## Crystals of space group Pm: calculated density of states near the Fermi level and volume per atom

For this exercise we took 9 crystals of space group Pm and calculated their density of states near the Fermi level and volume per atom with PBEsol, using Quantum ESPRESSO 7.5. The results are in the table. The mean atomic mass depended only on the formula, so it was not part of the calculated results.

```
crystal,DOS within 0.2 eV of the Fermi level (states/eV per atom),volume per atom (Å³),mean atomic mass (u)
NbMoCN,0.542,10.43,54
Ni3PtSi4,0.266,12.60,60
NiPd3Pt2Si3,0.211,13.54,95
CoPt3Si4,0.264,13.92,95
NiPt3Si4,0.263,14.11,95
Ti3NbSi3Ge,0.585,14.84,49
Pd3PtSi2Ge2,0.252,15.27,89
PdPt3Si2Ge2,0.248,15.42,112
ScVAlAs,0.484,16.27,49
```

The volume per atom was largest for ScVAlAs at 16.27 Å³ and smallest for NbMoCN at 10.43 Å³. We also compared the volume per atom with the density of states near the Fermi level, but in this table the two showed no clear relation. Among the crystals, 3 contain germanium. Their mean volume per atom was 15.18 Å³, while the others had a mean volume per atom of 13.48 Å³.

Whether all of these crystals can be made was not something these calculations revealed. Some of them are found only on paper.